**A table of mean nearest-neighbour distance and density for crystals of space group I4/mmm**

Below are the mean nearest-neighbour distance and density of 16 crystals of space group I4/mmm. They come from SevenNet-0 calculations in SevenNet 0.13.0. Unlike the other columns, the mean atomic mass needs no calculation. The formula gives it.

| crystal | mean nearest-neighbour distance (Å) | mean atomic mass (u) | density (g/cm³) |
|---|---|---|---|
| EuIr2Ge2 | 2.64 | 136.3 | 11.99 |
| InAu3Bi2 | 2.91 | 187.3 | 11.91 |
| LaPd2As2 | 2.71 | 100.3 | 8.34 |
| Ti2Ta2P3N | 2.31 | 70.6 | 8.09 |
| SnPb4Se5 | 3.06 | 134.2 | 7.52 |
| Ag2Te | 2.94 | 114.4 | 7.37 |
| CdPb2F6 | 2.32 | 71.2 | 7.33 |
| Zn2SnO3 | 2.12 | 49.6 | 6.49 |
| La2P | 3.05 | 102.9 | 6.19 |
| BaZn2As2 | 2.78 | 83.6 | 5.89 |
| Y2Sc2InN5 | 2.28 | 45.3 | 5.68 |
| Sr2CrO4 | 2.11 | 41.6 | 5.15 |
| Mg4CuSe5 | 2.68 | 55.6 | 4.53 |
| Ca4CI4 | 2.93 | 75.5 | 4.25 |
| Cs2HgPdCl6 | 2.64 | 78.6 | 3.96 |
| CrBe12 | 2.14 | 12.3 | 2.50 |

A trend links the two properties. When the density is higher, the mean atomic mass is usually higher as well. Ti2Ta2P3N and La2P go against this trend. The density of Ti2Ta2P3N is higher (8.09 g/cm³ against 6.19 g/cm³). Yet its mean atomic mass is lower: 70.6 u against 102.9 u.

La2P has heavier atoms than Ti2Ta2P3N, yet a lower density. Its volume per atom of 27.6 Å³, against 14.5 Å³ for Ti2Ta2P3N, accounts for this. Zn2SnO3 and Cs2HgPdCl6 form another counterexample. The density of Zn2SnO3 is higher (6.49 g/cm³ against 3.96 g/cm³), while its mean atomic mass is lower (49.6 u against 78.6 u). Although the atoms of Cs2HgPdCl6 are heavier on average, Cs2HgPdCl6 has the lower density. Its atoms occupy more space, 33.0 Å³ against 12.7 Å³ for Zn2SnO3. This fully explains the difference. The density is highest for EuIr2Ge2, at 11.99 g/cm³, and lowest for CrBe12, at 2.50 g/cm³. These calculations do not show whether all of these crystals can be made. Some exist only on paper.